The maximum atomic spin moment and density of states near the Fermi level given here for 19 crystals that contain nickel were obtained by calculation, with PBEsol as the method and FLEUR as the code. The mean atomic mass listed here is derived from the formula, not computed by the workflow.

| crystal | structure | max. spin moment of an atom (μB) | DOS within 0.2 eV of the Fermi level (states/eV per atom) | mean atomic mass (u) |
|---|---|---|---|---|
| MnFe2Ni2Pt3 | Pmm2 | 3.24 | 0.9 | 108.7 |
| TbYNi4 | F-43m | 5.90 | 1.7 | 80.4 |
| Fe3NiPt3Ir | P2/m | 2.97 | 0.8 | 125.5 |
| FeNiMo | P3m1 | 2.29 | 1.2 | 70.2 |
| Ni2PCl | P3m1 | 0.47 | 0.9 | 46.0 |
| CrNiSe2 | P-3m1 | 2.65 | 0.6 | 67.2 |
| CoNiPdPt | Pmmm | 1.95 | 1.4 | 104.8 |
| AlCoNiPt | Pmm2 | 1.21 | 1.0 | 84.9 |
| Fe3Ni | P4/mmm | 2.62 | 1.1 | 56.6 |
| CoNi2Cu | P3m1 | 1.68 | 1.1 | 60.0 |
| GaCo4Ni3 | P4/mmm | 1.57 | 1.2 | 60.2 |
| NiPt | Pmmn | 0.75 | 1.5 | 126.9 |
| Co2NiPt4Ir | P4/mmm | 1.70 | 1.6 | 143.6 |
| FeNi5Pt2 | P4/mmm | 2.92 | 1.3 | 92.4 |
| Co2Ni | CdI2 type | 1.66 | 0.9 | 58.9 |
| Ni2PdPt | C2/m | 0.81 | 1.5 | 104.7 |
| Mn2Ni5Pt | P4/mmm | 3.14 | 1.0 | 74.8 |
| MnNiPdPt | Pmmm | 3.50 | 1.0 | 103.8 |
| CoNi3 | Cu3Au type | 1.72 | 1.5 | 58.8 |

The largest maximum atomic spin moment in this set belongs to TbYNi4 (5.90 μB), and the smallest maximum atomic spin moment belongs to Ni2PCl (0.47 μB). Sorting the table by mean atomic mass does not bring the maximum atomic spin moment into any recognisable order. A similar mean atomic mass, 104.7 u for Ni2PdPt and 103.8 u for MnNiPdPt, does not lead to a similar maximum atomic spin moment here: the values are 0.81 μB and 3.50 μB.